### Computed density and volume per atom: crystals of three elements

Listed below are 14 crystals of three elements together with their density and volume per atom. All values were calculated with r2SCAN using VASP.

```
crystal    structure  density (g/cm³)  volume per atom (Å³)
TaWN2          P-3m1           15.692                 10.39
SrGaCu2         R-3m            5.687                 20.76
Hf5NbN6         P2/m           12.943                 11.43
Hf6TaC7         R-3m           12.960                 12.23
MgCd3S4        Pm-3m            5.139                 19.78
Pt3SnTe8        P2/m            8.549                 27.92
VGaNi2       Heusler            8.345                 11.84
ZnWN2       P6_3/mmc           11.634                  9.89
Zr4Hf3N7        C2/m           10.017                 11.82
In3Ag12Au       Pmmm           10.511                 18.13
Cd2SnO4       spinel            6.912                 13.99
FeTeSe        Pmn2_1            7.733                 18.78
Mg2TeS           R3m            3.115                 27.76
Ge2SnSe3      P4/mmm            5.782                 23.98
```

Of all crystals in the table, ZnWN2 has the smallest volume per atom (9.89 Å³) and Pt3SnTe8 the largest (27.92 Å³). A tendency can be seen for the volume per atom to be smaller in crystals whose density is higher. An exception is found for Pt3SnTe8 and MgCd3S4: the density of Pt3SnTe8 is higher (8.549 g/cm³ against 5.139 g/cm³), yet its volume per atom is larger (27.92 Å³ against 19.78 Å³). Although the volume per atom of Pt3SnTe8 is the larger one, Pt3SnTe8 has the higher density. The explanation lies in the mean atomic mass, which is 144 u for Pt3SnTe8 and 61 u for MgCd3S4. Density being mass per volume, the heavier atoms more than make up for the extra room. Among the listed crystals, 3 contain tellurium. Their mean volume per atom is 24.82 Å³, against 14.93 Å³ for the others.